### Calculated surface energy and work function of films with (100) faces

The 16 films with (100) faces considered here were each calculated with PBE, using Quantum ESPRESSO 7.5, and their surface energy and work function are collected in the table.

| crystal | crystal structure | film | surface energy (J/m²) | work function (eV) |
|---|---|---|---|---|
| TiNb(100) | Cmmm | 4.9 Å | 1.88 | 3.51 |
| HfSi2(100) | Fddd | 3.8 Å | 1.80 | 3.71 |
| TaW(100) | P2/m | 9.4 Å | 3.16 | 3.87 |
| CaCu2Si2(100) | I4/mmm | 6.1 Å | 1.20 | 4.09 |
| Ti2Si3Ge(100) | C2 | 6.4 Å | 1.73 | 4.22 |
| Ni2WMo2(100) | C2/m | 11.9 Å | 2.76 | 4.25 |
| NbVO4(100) | Imm2 | 6.0 Å | 0.41 | 4.26 |
| Al3In(100) | I4/mmm | 6.3 Å | 0.62 | 4.33 |
| ZnAl4Pd(100) | I422 | 6.2 Å | 1.01 | 4.40 |
| Zr3Ta2C5(100) | R-3m | 11.2 Å | 4.02 | 4.60 |
| TiTaSi4(100) | Amm2 | 5.3 Å | 1.90 | 4.61 |
| Hf5C2N3(100) | R-3m | 8.3 Å | 3.45 | 4.82 |
| Co3NiPd2O6(100) | C2/m | 14.2 Å | 1.00 | 5.01 |
| PtMo(100) | Pmma | 11.2 Å | 2.30 | 5.08 |
| B2Te5(100) | I4/m | 4.0 Å | 0.28 | 5.21 |
| Au5Pt(100) | C2/m | 14.2 Å | 0.82 | 5.25 |

With a surface energy of 4.02 J/m², Zr3Ta2C5(100) stands at the top of the set. B2Te5(100) stands at the bottom, with 0.28 J/m². No consistent tendency in the work function can be read from the surface energy for this set of crystals.